## How crystals that contain barium compare in minimum optical phonon frequency and elastic constant C11

The table below lists the minimum optical phonon frequency and elastic constant C11 of 16 crystals that contain barium, all calculated with PBEsol in the unnamed plane-wave code.

| crystal | min. optical phonon at Γ (cm⁻¹) | C11 (GPa) |
|---|---|---|
| Ba3Ga2O6 (I4/mmm) | 65.72 | 156 |
| Ba3GaO (Pm-3m) | 13.98 | 62 |
| BaZrO3 (cubic perovskite) | 88.59 | 324 |
| BaGa2 (P4/nmm) | 74.60 | 65 |
| BaSrSbCl (P4/mmm) | 18.21 | 53 |
| Ba3ZrTi2O9 (P-3m1) | -74.46 | 319 |
| BaNaNb2O6 (P4/mmm) | 55.97 | 326 |
| BaZn3Ga (I4mm) | 59.31 | 103 |
| BaCa2F6 (P-3m1) | 80.89 | 103 |
| BaAl2 (cubic Laves) | 96.42 | 90 |
| BaYSe2F (P4/mmm) | 40.92 | 128 |
| Ba2ZrPbO6 (P4/mmm) | 69.04 | 276 |
| BaPt4Si4 (I4/m) | 33.09 | 190 |
| Ba2CaTi3O9 (P-3m1) | -151.66 | 339 |
| Ba4PbO5 (I4/m) | -218.46 | 139 |
| BaGa3Pt (I4mm) | 72.65 | 111 |

In this set, the minimum optical phonon frequency does not follow the elastic constant C11 in any obvious way. BaZrO3 and Ba3ZrTi2O9 have nearly the same elastic constant C11, 324 GPa and 319 GPa, but clearly different minimum optical phonon frequencies: 88.59 cm⁻¹ against -74.46 cm⁻¹. In the table of phonon frequencies, a negative value marks an imaginary frequency. When one shows up, the crystal is not stable in this particular structure. These calculations say nothing about whether each crystal can be made in practice. Some of them exist only on paper.